# Crystals of four elements, density, formation energy and volume per atom

The 17 crystals of four elements in the table are listed with their density, formation energy and volume per atom. These were obtained from calculations with PBE in the unnamed plane-wave code. Unlike the other columns, the mean atomic mass is fixed by the chemical formula.

| crystal | density (g/cm³) | formation energy (eV/atom) | mean atomic mass (u) | volume per atom (Å³) |
|---|---|---|---|---|
| Ti2GaCuO6 (P4/mmm) | 4.74 | −1.7030 | 32 | 11.381 |
| Li2GaInO4 (P-3m1) | 4.35 | −1.6561 | 33 | 12.534 |
| Ca2TaAlO6 (P4/mmm) | 5.38 | −2.9772 | 38 | 11.849 |
| HfTiNbO6 (Imm2) | 7.42 | −2.8118 | 46 | 10.329 |
| Sr2MgReO6 (Fm-3m) | 6.35 | −2.4648 | 48 | 12.597 |
| Mg2ZrHfS6 (R3) | 4.00 | −1.4807 | 51 | 21.218 |
| Sr2ZrHfO6 (Fm-3m) | 6.23 | −3.2666 | 54 | 14.412 |
| K2TaBiO6 (P4/mmm) | 6.62 | −1.8316 | 56 | 14.146 |
| La4NiPdO8 (C2/m) | 6.69 | −2.4727 | 61 | 15.050 |
| AlCuSiSe4 (Aem2) | 4.37 | −0.4338 | 62 | 23.589 |
| CrAlCoSb (P2_1) | 7.12 | 0.0488 | 65 | 15.135 |
| Co3Ni2CuRh2 (Fmm2) | 9.70 | 0.0786 | 70 | 12.056 |
| PtIr2RuSi8 (Pmm2) | 7.99 | −0.4400 | 75 | 15.675 |
| CoIrSiGe (P2_1) | 11.19 | −0.3508 | 88 | 13.059 |
| TiZn2AuPd4 (R-3m) | 10.77 | −0.4720 | 100 | 15.445 |
| KGdIr2Se6 (P4/mmm) | 7.33 | −0.5194 | 105 | 23.904 |
| GaAuGeTe4 (I-4) | 6.33 | −0.1672 | 121 | 31.842 |

A higher mean atomic mass generally goes with a larger volume per atom. An exception: CoIrSiGe, with a higher mean atomic mass than Mg2ZrHfS6 (88 u against 51 u), has a volume per atom of 13.059 Å³, which is smaller than the 21.218 Å³ of Mg2ZrHfS6.